Computed effective hole mass, formation energy, mean nearest-neighbour distance and effective electron mass across crystals that contain lutetium

Calculated with PBEsol in VASP, the effective hole mass, formation energy, mean nearest-neighbour distance and effective electron mass of 12 crystals that contain lutetium are collected in the table below.

```
crystal                    hole mass (mₑ)  formation energy (eV/atom)  mean nearest-neighbour distance (Å)  electron mass (mₑ)
Lu4MgHgS8 (F-43m)                    0.43                      −1.743                                2.546                0.18
Lu2InN3 (P-3m1)                      0.40                      −1.250                                2.338                0.38
LuYO3 (cubic perovskite)             0.73                      −2.861                                2.253                0.55
LuYSc2O6 (P4/mmm)                    0.63                      −3.107                                2.141                0.52
LuYIn2O6 (Imm2)                      1.33                      −2.530                                2.127                0.35
LuGaO3 (cubic perovskite)            0.77                      −2.425                                2.044                0.47
LuTaO4 (Cmc2_1)                      1.85                      −3.220                                1.992                1.69
Lu2TaNbO8 (P2)                       1.72                      −3.281                                1.966                4.72
LuNbO4 (P2/c)                        1.66                      −3.245                                1.960                2.09
LaLuAl2O6 (Pm)                       1.65                      −3.146                                1.942                0.49
LuScAl2O6 (P2_1/c)                   1.08                      −3.215                                1.856                0.42
LuY3Si6N8O6 (Cm)                     1.48                      −2.214                                1.793                0.59
```

Where the mean nearest-neighbour distance is larger, the effective hole mass is usually smaller. Compare LuTaO4 with LuScAl2O6: the mean nearest-neighbour distance is 1.992 Å against 1.856 Å, while the effective hole mass is 1.85 mₑ against 1.08 mₑ, so LuTaO4 has the larger effective hole mass despite the larger mean nearest-neighbour distance. With almost equal mean nearest-neighbour distances of 2.141 Å and 2.127 Å, the crystals LuYSc2O6 and LuYIn2O6 still differ in effective hole mass, at 0.63 mₑ and 1.33 mₑ.